Table of elastic constant C13, elastic constant C44 and band gap for crystals that contain lead

This page collects calculated elastic constant C13, elastic constant C44 and band gap for 6 crystals that contain lead. The calculations used PBE+D3(BJ) in VASP.

\begin{tabular}{lrrr}
\hline
crystal & C13 (GPa) & C44 (GPa) & band gap (eV) \\
\hline
HgPbSe2 (R3m) & 14.8 & 1.89 & 0.64 \\
MgSn2PbO4 (I4mm) & 12.6 & 2.65 & 1.69 \\
MgPbO2 (P4mm) & 16.6 & 3.90 & 1.66 \\
CdPbI4 (R-3m) & 8.6 & 5.62 & 1.88 \\
Pb2I3Br (P3m1) & 9.4 & 6.25 & 2.21 \\
HgPb2TeS2 (P3m1) & 7.2 & 13.25 & 0.00 \\
\hline
\end{tabular}

The table shows no clear link between elastic constant C44 and band gap. The largest band gap in the table belongs to Pb2I3Br, at 2.21 eV. The smallest belongs to HgPb2TeS2, at 0.00 eV.